Crystals of four elements, with calculated density, refractive index and volume per atom

The following values of density, refractive index and volume per atom were obtained by calculation for 7 crystals of four elements. All calculations used PBE as implemented in the unnamed plane-wave code.

```
crystal     structure  density (g/cm³)  long-wavelength refractive index  volume per atom (Å³)
Zn2SiGeN4        P2_1              5.1                             2.323                 11.73
Zn4Si3GeN8         P1              4.8                             2.275                 11.42
Si3Ge2SnN8         Pm              4.5                             2.233                 12.22
LiZnPS4           I-4              2.5                             2.192                 21.97
GeSnPb2Cl8         Pm              4.1                             2.020                 30.33
Ba2IBrF2       P2_1/m              5.1                             1.849                 28.18
KNaH2S2            Pm              1.6                             1.718                 21.73
```

Of all entries, Zn2SiGeN4 has the highest refractive index (2.323) and KNaH2S2 the lowest (1.718). As a tendency, the crystals whose refractive index is higher show a smaller volume per atom. Compared with KNaH2S2, GeSnPb2Cl8 has a higher refractive index, 2.020 against 1.718. Its volume per atom, however, is larger: 30.33 Å³ against 21.73 Å³.

Calculations of this kind do not show whether all of these crystals can be made, and some of them exist only on paper.